This entry lists 9 crystals of the Cu3Au type together with their mean nearest-neighbour distance and Fermi velocity, which I obtained from SCAN calculations in VASP.

| crystal | mean nearest-neighbour distance (Å) | mean Fermi velocity (×10⁵ m/s) |
|---|---|---|
| Ni3Si | 2.4390 | 1.6 |
| Ni3Ge | 2.4860 | 1.7 |
| TaCo3 | 2.5333 | 3.2 |
| HgPt3 | 2.8268 | 4.0 |
| TiRh3 | 2.6857 | 4.2 |
| Li3As | 2.7866 | 4.6 |
| NbRh3 | 2.7271 | 5.7 |
| Cu3As | 2.6000 | 9.7 |
| GaAu3 | 2.8683 | 9.9 |

In this set the mean nearest-neighbour distance is smallest for Ni3Si (2.4390 Å) and largest for GaAu3 (2.8683 Å). Crystals with a larger mean nearest-neighbour distance mostly have a higher Fermi velocity as well, though not without exceptions. Compare HgPt3 with Cu3As: the first has the larger mean nearest-neighbour distance (2.8268 Å against 2.6000 Å) and still the lower Fermi velocity (4.0 ×10⁵ m/s against 9.7 ×10⁵ m/s).